# The mean nearest-neighbour distance and band gap of films that contain iodine from calculation

The table below collects the mean nearest-neighbour distance and band gap of 13 films that contain iodine, all of which were calculated at the r2SCAN level with VASP.

```
crystal	crystal structure	film	mean nearest-neighbour distance (Å)	band gap (eV)
Cs2IBr(110)	P4/mmm	15.5 Å	3.776	4.4
Rb2ICl(110)	P4/mmm	8.8 Å	3.472	4.3
CaI2(001)	Pnnm	11.4 Å	3.067	4.0
NaI(110)	rock salt	11.3 Å	3.139	3.9
CsTlICl(110)	P4mm	10.3 Å	3.184	3.3
CsI3(001)	Pnma	15.7 Å	3.154	2.2
TlI(110)	CsCl type	14.9 Å	3.577	2.2
Cd2PI(11-20)	P3m1	8.7 Å	2.579	1.7
AuTeI(001)	P2_1/c	7.1 Å	2.631	1.6
Cs2PtI6(111)	Fm-3m	6.5 Å	2.977	1.2
RbAuI3(100)	C2/m	5.9 Å	2.838	0.9
YTi2S4I(101)	P4/mmm	12.4 Å	2.419	0.0
ScCu2IN2(11-20)	P-6m2	9.7 Å	2.105	0.0
```

The mean nearest-neighbour distance spans the range from 2.105 Å for ScCu2IN2(11-20) to 3.776 Å for Cs2IBr(110). In most of these crystals a larger mean nearest-neighbour distance is matched by a larger band gap, although this holds as a tendency rather than a rule. One departure from the trend concerns TlI(110) and CaI2(001). Although the mean nearest-neighbour distance of TlI(110) is larger, at 3.577 Å compared with 3.067 Å, its band gap is smaller, 2.2 eV against 4.0 eV.